## Results for crystals that contain mercury: minimum direct gap, effective hole mass, mean nearest-neighbour distance and effective electron mass

Below are the calculated minimum direct gap, effective hole mass, mean nearest-neighbour distance and effective electron mass of 11 crystals that contain mercury. The calculations used r2SCAN as implemented in VASP.

| crystal | structure | minimum direct gap (eV) | hole mass (mₑ) | mean nearest-neighbour distance (Å) | electron mass (mₑ) |
|---|---|---|---|---|---|
| Al2Hg3S6 | R3 | 1.50 | 0.70 | 2.340 | 0.22 |
| Zn5HgS6 | P3m1 | 1.40 | 0.60 | 2.347 | 0.20 |
| Zn2Cd3HgS6 | Cm | 1.35 | 0.40 | 2.422 | 0.15 |
| AlInHgTe2S2 | C2 | 1.17 | 0.34 | 2.457 | 0.18 |
| HgPb3S4 | P3m1 | 1.14 | 0.69 | 2.701 | 0.20 |
| MgZnHgTe3 | Imm2 | 1.11 | 0.24 | 2.736 | 0.10 |
| Mg3Hg2Te5 | I-4m2 | 1.04 | 0.32 | 2.810 | 0.13 |
| Cd5HgSe2S4 | P3m1 | 0.75 | 0.30 | 2.570 | 0.11 |
| Zn2HgS3 | P3m1 | 0.75 | 0.45 | 2.377 | 0.15 |
| Zn5Hg3SeS7 | P3m1 | 0.63 | 0.36 | 2.383 | 0.13 |
| Cd4HgSe5 | P6_3mc | 0.53 | 0.28 | 2.661 | 0.06 |

On the whole, effective electron mass and effective hole mass rise together in this table: where the effective electron mass is larger, the effective hole mass is mostly larger too. A departure from this pattern is seen for AlInHgTe2S2 and Zn2Cd3HgS6. Their effective electron masses are 0.18 mₑ and 0.15 mₑ, so AlInHgTe2S2 has the larger effective electron mass, but the effective hole masses are 0.34 mₑ and 0.40 mₑ, so the effective hole mass of AlInHgTe2S2 is smaller.